**Volume per atom and band gap across crystals with the rock-salt structure that contain nitrogen**

Here are 6 crystals with the rock-salt structure that contain nitrogen with their volume per atom and band gap. The values come from HSE06 calculations run in the unnamed code. No calculation is behind the mean atomic mass. It is read off the formula.

| crystal | mean atomic mass (u) | volume per atom (Å³) | band gap (eV) |
|---|---|---|---|
| YN | 51 | 14.54 | 1.08 |
| InN | 64 | 12.48 | 1.05 |
| ZrN | 53 | 11.87 | 0.00 |
| HfN | 96 | 11.55 | 0.00 |
| NbN | 53 | 10.50 | 0.00 |
| GaN | 42 | 9.32 | 1.94 |

On the whole, mean atomic mass goes down as band gap goes up: where the band gap is larger, the mean atomic mass tends to be lower. InN and ZrN go against this. InN has the larger band gap of the two (1.05 eV against 0.00 eV), yet its mean atomic mass is higher: 64 u against 53 u.